Calculations with PBEsol in Quantum ESPRESSO 7.5 were carried out for 20 crystals that contain phosphorus, and the resulting Debye temperature and longitudinal speed of sound are tabulated below. Unlike the other columns, the mean atomic mass is obtained from the formula alone and was not calculated.

| crystal | elastic Debye temperature (K) | mean atomic mass (u) | longitudinal speed of sound (km/s) |
|---|---|---|---|
| B4PN3 (Cm) | 1482 | 14.5 | 13.723 |
| B3PN2 (I-4m2) | 1452 | 15.2 | 13.570 |
| B12SbP (R3m) | 1037 | 20.2 | 10.560 |
| AsP2N5 (Cm) | 698 | 25.9 | 7.356 |
| Al2BP3 (Imm2) | 633 | 26.3 | 8.565 |
| MoP2 (C2/m) | 619 | 52.6 | 7.723 |
| TiP (rock salt) | 605 | 39.4 | 7.817 |
| Li9PN2 (R-3m) | 590 | 10.1 | 7.575 |
| Zr2PC (P4/mmm) | 588 | 56.4 | 7.471 |
| InBPN (P3m1) | 532 | 42.7 | 6.782 |
| NaLi2P (Heusler) | 528 | 17.0 | 6.493 |
| Al4GaInP6 (C222) | 450 | 39.9 | 6.724 |
| Al2AsP (Pmn2_1) | 436 | 40.0 | 6.602 |
| PdP2 (C2/c) | 433 | 56.1 | 6.040 |
| In2BP3 (I-4m2) | 362 | 55.6 | 5.501 |
| AlPS4 (I-4) | 311 | 31.0 | 4.428 |
| AlPt5P (P4/mmm) | 308 | 147.6 | 4.660 |
| AlAgAs2P2 (C2) | 296 | 57.8 | 4.504 |
| BaNaP (P-62m) | 272 | 63.8 | 4.222 |
| GaIn3Sb2P2 (Amm2) | 244 | 90.0 | 4.114 |

On the whole, a higher longitudinal speed of sound is accompanied by a higher Debye temperature, though some exceptions occur. The trend does not hold for TiP and AsP2N5: although TiP has the higher longitudinal speed of sound of the two (7.817 km/s against 7.356 km/s), its Debye temperature of 605 K is lower than the 698 K of AsP2N5. The highest Debye temperature in the table is found for B4PN3, at 1482 K, and the lowest Debye temperature for GaIn3Sb2P2, at 244 K. The table may be divided into the 5 crystals that contain nitrogen and the others. The mean Debye temperature is 951 K in the first group and 475 K in the second.